This table lists distance to the site's neighbours and change in volume per atom for 14 point defects in crystals that contain tellurium, all calculated with PBEsol in VASP.

```
crystal       crystal structure                      defect  mean distance to neighbours (Å)  change in volume (%)
Zn2TeS                      R3m                      25% Ga                            2.519                  3.92
Te2S                         C2  Sb-doped, cell of 24 atoms                            2.553                 -1.24
GeSb2Te4                   R-3m   P-doped, cell of 28 atoms                            2.853                 -2.11
CdPb3Te2Se2                 R3m                      25% Sb                            3.109                  0.85
Zn6TeS5                    P3m1  Br-doped, cell of 48 atoms                            2.635                  1.93
Mg2Cd2Te3Se                  Cm                    12.5% In                            2.882                  1.02
Hf2Sn2TeS7                   Cm  Sc-doped, cell of 24 atoms                            2.559                 -0.86
ScTe                  NiAs type  In-doped, cell of 36 atoms                            3.066                  1.98
CdHg5Te6                     P1  Bi-doped, cell of 24 atoms                            3.102                 -1.31
AgBiTe2                    R-3m   I-doped, cell of 28 atoms                            3.171                  0.88
SnPbTe2                    R-3m                      25% Tl                            3.198                 -0.34
Sn4Pb2Te3Se3               P2/m  Bi-doped, cell of 24 atoms                            3.100                  0.14
HgCdTe2                   P-4m2                    12.5% In                            2.845                  0.85
Cd2HgTe2Se                 P3m1                    12.5% As                            2.565                 -2.20
```

The range of distance to the site's neighbours runs from 2.519 Å for Zn2TeS with 25% Ga up to 3.198 Å for SnPbTe2 with 25% Tl. Sorting by distance to the site's neighbours doesn't put change in volume per atom in any recognisable order here. If you split off the 4 crystals that contain sulfur, their average distance to the site's neighbours is 2.567 Å, compared with 2.989 Å for the others. The distance to the site's neighbours of P-doped GeSb2Te4 is 2.853 Å, that of HgCdTe2 with 12.5% In is 2.845 Å, so hardly any difference. Their change in volume per atom, though, is -2.11 % versus 0.85 %.